The table lists the density of states near the Fermi level and work function of 11 films with (100) faces, as calculated at the rSCAN level with GPAW. The geometries used were obtained from a preceding relaxation with PBEsol.

```
crystal,crystal structure,film,DOS within 0.2 eV of the Fermi level (states/eV per atom),work function (eV)
Zr5Ti3Nb2(100),–,"8 Å, Nb at the surface",1.188,3.533
HfTiSi2(100),Pmn2_1,7.4 Å,0.531,3.846
WMoN(100),I-4m2,8.5 Å,0.496,4.077
In4Au(100),C2/m,6.0 Å,0.447,4.088
Ti2Ge2BiSb(100),–,"7 Å, Bi at the surface",0.703,4.204
NbAl2Ru(100),I-4m2,7.9 Å,0.366,4.477
W3BiP2(100),–,"8 Å, Bi at the surface",0.483,4.540
TiTaCo2Si2(100),Pmn2_1,7.3 Å,0.987,4.692
PtGe2(100),Pnnm,8.6 Å,0.592,4.968
Nb2Al3W3(100),–,"8 Å, W at the surface",0.692,5.014
CoP(100),–,"8 Å, P at the surface",0.559,5.300
```

Of all entries, CoP(100) has the largest work function and Zr5Ti3Nb2(100) the smallest, with 5.300 eV and 3.533 eV respectively. For the crystals listed, the density of states near the Fermi level does not follow the work function in any evident way. The mean work function is 4.069 eV for the 4 crystals that contain titanium and 4.638 eV for those that do not.